Results for crystals that contain lithium: formation energy and band gap

For 15 crystals that contain lithium I computed the formation energy and band gap with PBE+D3 in GPAW 26.7.0. The table gives the results.

| crystal | formation energy (eV/atom) | band gap (eV) |
|---|---|---|
| LiAg2 (P-3m1) | −0.1146 | 0.000 |
| LiHg (CsCl type) | −0.4099 | 0.000 |
| Li2AlPb (P4/mmm) | −0.1911 | 0.000 |
| Li2SnPb (P4/mmm) | −0.3269 | 0.000 |
| Li2H (CdI2 type) | −0.2683 | 0.000 |
| Li2InPb (P4/mmm) | −0.3374 | 0.000 |
| LiPb (CsCl type) | −0.3024 | 0.000 |
| Li3AlGa2O6 (C2/m) | −2.1264 | 1.444 |
| Li3Al2GaO6 (C2/m) | −2.3556 | 2.397 |
| Li2ZnGe2O6 (P2) | −1.7380 | 2.749 |
| Li2ZnSiGeO6 (P2) | −2.0441 | 3.416 |
| LiHO (Cmcm) | −1.5321 | 3.700 |
| Li2ZnSi2O6 (P2) | −2.3634 | 4.055 |
| LiHO (P4/nmm) | −1.5890 | 4.253 |
| LiHO (R3m) | −1.5424 | 4.814 |

Broadly, the formation energy falls as the band gap rises across the table, though not in every case. Compared with Li3Al2GaO6, LiHO (R3m) has a larger band gap (4.814 eV against 2.397 eV) and still a formation energy that is higher (−1.5424 eV/atom against −2.3556 eV/atom).

LiHO (Cmcm) likewise does not follow the tendency when compared with Li3AlGa2O6. Its band gap is larger (3.700 eV versus 1.444 eV), but its formation energy is higher (−1.5321 eV/atom versus −2.1264 eV/atom). The highest formation energy I found is that of LiAg2 (−0.1146 eV/atom). The lowest formation energy is that of Li2ZnSi2O6 (−2.3634 eV/atom).